The table below gives the formation energy, band gap, density of states near the Fermi level and mean nearest-neighbour distance of 8 crystals of space group R3m, as calculated with LDA in CP2K 2026.2.

| crystal | formation energy (eV/atom) | band gap (eV) | DOS within 0.2 eV of the Fermi level (states/eV per atom) | mean nearest-neighbour distance (Å) |
|---|---|---|---|---|
| AlGa2BSb4 | 0.092 | 0.0 | 0.03 | 2.4837 |
| InBAs2 | 0.268 | 0.0 | 0.12 | 2.2067 |
| Ga3InBBi5 | 0.266 | 0.0 | 0.13 | 2.6205 |
| Si2Ge3Sn2C | 0.516 | 0.0 | 0.15 | 2.3334 |
| YGaGe2Te5 | −0.456 | 0.0 | 0.36 | 2.8421 |
| ScGaGeTe4 | −0.528 | 0.0 | 0.40 | 2.7812 |
| InBBi2 | 0.579 | 0.0 | 0.49 | 2.5060 |
| SnBi2P2I2 | −0.089 | 0.0 | 0.55 | 2.9042 |

The highest formation energy in the table belongs to InBBi2 (0.579 eV/atom). The lowest is that of ScGaGeTe4 (−0.528 eV/atom). In general, a higher formation energy is accompanied by a smaller mean nearest-neighbour distance, though the relation is not strict.

The tendency does not hold for InBBi2 and InBAs2. With a formation energy of 0.579 eV/atom, InBBi2 lies above InBAs2 at 0.268 eV/atom, yet the mean nearest-neighbour distance of InBBi2 is larger, with 2.5060 Å against 2.2067 Å. The mean formation energy is −0.157 eV/atom for the 4 crystals that contain gallium, as against 0.319 eV/atom for the rest of the table.